## Debye temperature and longitudinal speed of sound in crystals of space group Cmcm

For 16 crystals of space group Cmcm I computed the Debye temperature and longitudinal speed of sound using PBEsol as implemented in VASP. The values are collected below.

| crystal | elastic Debye temperature (K) | longitudinal speed of sound (km/s) |
|---|---|---|
| LiTi2N3 | 669.15 | 8.1 |
| ZrSi | 525.95 | 7.0 |
| Al2Co | 501.00 | 6.8 |
| MoO3 | 491.51 | 6.6 |
| WO3 | 454.07 | 6.3 |
| HfSi | 400.47 | 5.3 |
| CaSn | 248.65 | 4.1 |
| K2AgP | 217.01 | 3.6 |
| K2NiAs2 | 211.73 | 3.3 |
| SrPd | 205.28 | 3.4 |
| KCuS2 | 193.88 | 3.5 |
| LaPt | 169.94 | 3.3 |
| LiAgS | 165.36 | 2.7 |
| K2AuAs | 160.18 | 2.7 |
| InCl | 150.56 | 2.7 |
| K2AuBi | 116.46 | 2.1 |

Crystals with a higher longitudinal speed of sound mostly have a higher Debye temperature as well, though not without exceptions. An exception I find is KCuS2, whose longitudinal speed of sound (3.5 km/s) is higher than that of K2NiAs2 (3.3 km/s) while its Debye temperature (193.88 K) is lower than that of K2NiAs2 (211.73 K). I get a mean longitudinal speed of sound of 3.0 km/s for the 5 crystals that contain potassium and 5.1 km/s for the remaining ones. In this set the longitudinal speed of sound is lowest for K2AuBi (2.1 km/s) and highest for LiTi2N3 (8.1 km/s).